# Results for change in volume per atom, density of states near the Fermi level and distance to the site's neighbours of point defects in crystals that contain titanium

For 9 point defects in crystals that contain titanium, the change in volume per atom, density of states near the Fermi level and distance to the site's neighbours were calculated with r2SCAN in the unnamed code, and the results are collected in the following table.

```json
[
  {"crystal": "Hf4TiC2N3", "crystal structure": "R3m", "defect": "Bi-doped, cell of 30 atoms", "change in volume (%)": 2.659, "DOS within 0.4 eV of the Fermi level (states/eV per atom)": 0.3, "mean distance to neighbours (Å)": 2.447},
  {"crystal": "TiTaCN", "crystal structure": "R3m", "defect": "Bi-doped, cell of 52 atoms", "change in volume (%)": 2.600, "DOS within 0.4 eV of the Fermi level (states/eV per atom)": 0.3, "mean distance to neighbours (Å)": 2.329},
  {"crystal": "Ti5Si3", "crystal structure": "P6_3/mcm", "defect": "Sb-doped, cell of 48 atoms", "change in volume (%)": 1.250, "DOS within 0.4 eV of the Fermi level (states/eV per atom)": 0.7, "mean distance to neighbours (Å)": 2.807},
  {"crystal": "TiAg", "crystal structure": "P4/nmm", "defect": "Zr-doped, cell of 32 atoms", "change in volume (%)": 1.212, "DOS within 0.4 eV of the Fermi level (states/eV per atom)": 0.5, "mean distance to neighbours (Å)": 2.931},
  {"crystal": "Ti2Rh", "crystal structure": "I4/mmm", "defect": "10% Nb", "change in volume (%)": 1.052, "DOS within 0.4 eV of the Fermi level (states/eV per atom)": 0.6, "mean distance to neighbours (Å)": 2.911},
  {"crystal": "HfTiSi2Ge2", "crystal structure": "F222", "defect": "12.5% Sc", "change in volume (%)": 0.153, "DOS within 0.4 eV of the Fermi level (states/eV per atom)": 0.3, "mean distance to neighbours (Å)": 2.793},
  {"crystal": "TiAu2", "crystal structure": "I4/mmm", "defect": "Ag-doped, cell of 27 atoms", "change in volume (%)": 0.007, "DOS within 0.4 eV of the Fermi level (states/eV per atom)": 0.5, "mean distance to neighbours (Å)": 2.832},
  {"crystal": "Ti5Al2C3", "crystal structure": "R-3m", "defect": "Ga-doped, cell of 40 atoms", "change in volume (%)": -0.188, "DOS within 0.4 eV of the Fermi level (states/eV per atom)": 0.3, "mean distance to neighbours (Å)": 2.969},
  {"crystal": "Ti2AlC", "crystal structure": "P6_3/mmc", "defect": "V-doped, cell of 32 atoms", "change in volume (%)": -1.003, "DOS within 0.4 eV of the Fermi level (states/eV per atom)": 0.4, "mean distance to neighbours (Å)": 2.030}
]
```

Of all entries, the change in volume per atom of Bi-doped Hf4TiC2N3 is the largest, with 2.659 %. The change in volume per atom of V-doped Ti2AlC is the smallest, with −1.003 %. No clear relation between the distance to the site's neighbours and the change in volume per atom can be discerned in this table.